Using PBE in VASP 6.6.1, we computed the density and volume per atom of 9 crystals of space group P4mm. The table summarizes these results.

| crystal | density (g/cm³) | volume per atom (Å³) |
|---|---|---|
| ZrHfIr6B | 17.71 | 14.94 |
| Hf2MoSiN4 | 10.16 | 10.97 |
| Co3Ni3Mo2 | 9.62 | 11.76 |
| Ba3HfTi2O9 | 6.66 | 13.79 |
| SrYCuAgO5 | 5.75 | 13.74 |
| SrZrCu4Si4 | 5.65 | 16.03 |
| ZrTiSn2O6 | 5.47 | 14.33 |
| ScZrCu2Si4 | 4.97 | 15.68 |
| Sr4InBi | 4.50 | 41.44 |

- We observe an inverse trend between the volume per atom and the density. Exceptions may occur.
- ZrHfIr6B and SrYCuAgO5 run against this trend. ZrHfIr6B has the larger volume per atom (14.94 Å³ against 13.74 Å³). Yet its density is higher (17.71 g/cm³ against 5.75 g/cm³).
- Of ZrHfIr6B and SrYCuAgO5, ZrHfIr6B has the larger volume per atom, yet it is the denser of the two. Its atoms are heavier on average, 159.32 u against 47.55 u. Density is the mean atomic mass divided by the volume per atom. The heavier atoms of ZrHfIr6B therefore account for the difference.
- Sr4InBi has the largest volume per atom in the table, at 41.44 Å³. Hf2MoSiN4 has the smallest, at 10.97 Å³.